## Crystals with the bcc structure, computed electron–phonon coupling constant and lattice parameter a

This entry records calculated electron–phonon coupling constant and lattice parameter a for 7 crystals with the bcc structure. All values were obtained with PBEsol as implemented in ABINIT 10.8.3.

| crystal | electron–phonon coupling λ | a (Å) |
|---|---|---|
| W | 0.29 | 3.16 |
| Ta | 1.01 | 3.28 |
| Na | 0.19 | 4.17 |
| Sr | 0.19 | 4.68 |
| Ba | 0.26 | 4.89 |
| K | 0.13 | 5.22 |
| Rb | 0.17 | 5.56 |

In most cases, a crystal with a larger electron–phonon coupling constant has a smaller lattice parameter a. Ba and Na run against this tendency. Ba has the larger electron–phonon coupling constant of the two (0.26 against 0.19), yet its lattice parameter a is larger (4.89 Å against 4.17 Å). Of the crystals in the table, Rb has the largest lattice parameter a (5.56 Å) and W the smallest (3.16 Å).